## A table of formation energy and density of states near the Fermi level for crystals of space group P6_3/mmc that contain carbon

Below you will find 12 crystals of space group P6_3/mmc that contain carbon, together with their formation energy and density of states near the Fermi level. These numbers were calculated using GPAW and r2SCAN. Unlike the other columns, the mean atomic mass is simply worked out from the formula of each crystal.

\begin{tabular}{lrrr}
\hline
crystal & formation energy (eV/atom) & mean atomic mass (u) & DOS within 0.2 eV of the Fermi level (states/eV per atom) \\
\hline
Zr2InC & -0.879 & 77.3 & 0.263 \\
Ta2PC & -0.858 & 101.2 & 0.285 \\
Zr2AlC & -0.785 & 55.4 & 0.315 \\
Ti3C2 & -0.850 & 33.5 & 0.322 \\
ReC2 & 1.360 & 70.1 & 0.371 \\
Ta2CS & -0.846 & 101.5 & 0.387 \\
V2PC & -0.795 & 36.2 & 0.420 \\
W2GeC & 0.165 & 113.1 & 0.443 \\
V2AlC & -0.606 & 35.2 & 0.548 \\
Nb3C2 & -0.487 & 60.5 & 0.605 \\
Cr2AlC & -0.080 & 35.7 & 0.729 \\
Zr2AgC & -0.546 & 75.6 & 0.803 \\
\hline
\end{tabular}

The formation energy ranges from −0.879 eV/atom for Zr2InC up to 1.360 eV/atom for ReC2. Broadly speaking, where the density of states near the Fermi level is higher, the formation energy is higher as well. Compare V2AlC with ReC2. Although V2AlC has the higher density of states near the Fermi level of the two (0.548 states/eV per atom and 0.371 states/eV per atom), its formation energy of −0.606 eV/atom is lower than the 1.360 eV/atom of ReC2.